Work function, energy above the bulk, band gap and mean nearest-neighbour distance of single layers

The table below lists the work function, energy above the bulk, band gap and mean nearest-neighbour distance of 8 single layers, as calculated with rev-vdW-DF2 in VASP 6.6.1.

```
crystal     work function (eV)  energy above the bulk (J/m²)  band gap (eV)  mean nearest-neighbour distance (Å)
CuO2                       7.8                          0.48            0.0                               1.9291
ZrSnSe4                    6.1                          0.31            0.0                               2.7092
VSbS4                      5.9                          0.31            0.0                               2.4068
ZrMoTe2Se2                 5.0                          0.37            0.0                               2.6681
ReWS4                      4.6                          0.41            0.0                               2.3996
Sn3S2                      4.6                          0.35            0.0                               2.5834
ReSnS4                     3.6                          0.86            0.0                               2.3118
LiC12                      3.5                          0.46            0.0                               1.5020
```

- A tendency can be seen for the mean nearest-neighbour distance to be smaller in those crystals whose energy above the bulk is higher.
- ZrMoTe2Se2 and VSbS4 illustrate that the relation is not strict: ZrMoTe2Se2 has the higher energy above the bulk of the two (0.37 J/m² against 0.31 J/m²), yet the larger mean nearest-neighbour distance (2.6681 Å against 2.4068 Å).
- Among the crystals listed, ZrSnSe4 has the largest mean nearest-neighbour distance, at 2.7092 Å, and LiC12 the smallest, at 1.5020 Å.